## Results for crystals that contain phosphorus: mean nearest-neighbour distance and shear modulus

The table below gives the mean nearest-neighbour distance and shear modulus of 9 crystals that contain phosphorus, all calculated with PET-OMAD-S in UPET 0.3.1. These results don't show whether each crystal can be made, and a few of them have only ever existed on paper.

```
crystal     structure  mean nearest-neighbour distance (Å)  shear modulus (GPa)
CsSn2PCl6      P4/mmm                               2.8770                 8.66
In2AuP3          P3m1                               2.4661                16.65
La4P3Te         Pm-3m                               3.0544                20.11
Na2LiInP2       P-4m2                               2.7077                24.57
Ga5InAs3P3         Cm                               2.4013                36.79
Al2Ga3As4P         Cm                               2.4167                37.27
Al2GaAs2P          Cm                               2.3952                37.77
VPO4           I4_1/a                               1.6588                70.15
InB5P6             Cm                               1.9973                96.46
```

Broadly, the higher the shear modulus, the smaller the mean nearest-neighbour distance, though the rule is not strict. La4P3Te goes against this: its shear modulus is higher than that of CsSn2PCl6 (20.11 GPa against 8.66 GPa), yet its mean nearest-neighbour distance is larger (3.0544 Å against 2.8770 Å).